**Table of density, maximum atomic spin moment and mean nearest-neighbour distance for crystals of space group C2/m**

For 8 crystals of space group C2/m, the table gives the density, maximum atomic spin moment and mean nearest-neighbour distance as calculated with PBE in VASP.

```
crystal     density (g/cm³)  max. spin moment of an atom (μB)  mean nearest-neighbour distance (Å)
MnCrB8                  4.4                             0.622                                1.792
Pt2MoSnS8               5.4                             1.466                                2.431
V2NiSnO8                4.4                             1.538                                1.774
Nb2NiSnO8               4.8                             1.577                                1.881
Ta2NiSnO8               6.5                             1.592                                1.888
Co2NiPdPt2             13.9                             1.938                                2.632
Fe2Ni3                  8.5                             2.609                                2.496
Cr3Se4                  5.6                             3.374                                2.548
```

A higher density tends to go with a larger maximum atomic spin moment. Co2NiPdPt2 goes against this: its density is higher than that of Cr3Se4 (13.9 g/cm³ against 5.6 g/cm³), yet its maximum atomic spin moment is smaller (1.938 μB against 3.374 μB). Down the group, the maximum atomic spin moment rises step by step: V2NiSnO8 1.538 μB, Nb2NiSnO8 1.577 μB, Ta2NiSnO8 1.592 μB.